## Computed maximum atomic spin moment and gap between filled and empty levels, point defects in crystals that contain oxygen

Calculations with HSE06 in the unnamed plane-wave code gave the maximum atomic spin moment and gap between filled and empty levels of the 10 point defects in crystals that contain oxygen in this table.

```
crystal  crystal structure                                      defect  max. spin moment of an atom (μB)  gap between filled and empty levels (eV)
SiSn6O8              F-43m                  Ga-doped, cell of 30 atoms                               0.2                                     1.071
SnO2                  Pbcn                  Ag-doped, cell of 24 atoms                               0.4                                     1.432
AlCuO2            P6_3/mmc                  Se-doped, cell of 32 atoms                               0.4                                     1.099
Ba3V2O8               R-3m                                     12.5% P                               0.4                                     1.158
BaZrO3    cubic perovskite                                     4.17% P                               0.5                                     1.292
LaGaO3                R-3c                                     16.7% P                               0.5                                     0.299
Ca2SnO4               Pbam                   P-doped, cell of 28 atoms                               0.5                                     1.371
MoO3                P2_1/c                   P-doped, cell of 32 atoms                               0.6                                     1.726
LuVO4               I4_1/a  close pair of Se dopants, cell of 24 atoms                               0.8                                     2.535
LiO               P6_3/mmc  close pair of Co dopants, cell of 72 atoms                               1.8                                     2.471
```

LuVO4 (close pair of Se dopants) has the largest gap between filled and empty levels in the table, 2.535 eV. LaGaO3 with 16.7% P has the smallest gap between filled and empty levels, 0.299 eV. As a tendency, the gap between filled and empty levels is larger where the maximum atomic spin moment is larger. LaGaO3 with 16.7% P breaks this tendency: its maximum atomic spin moment is larger than that of Ag-doped SnO2 (0.5 μB against 0.4 μB), yet its gap between filled and empty levels is smaller (0.299 eV against 1.432 eV).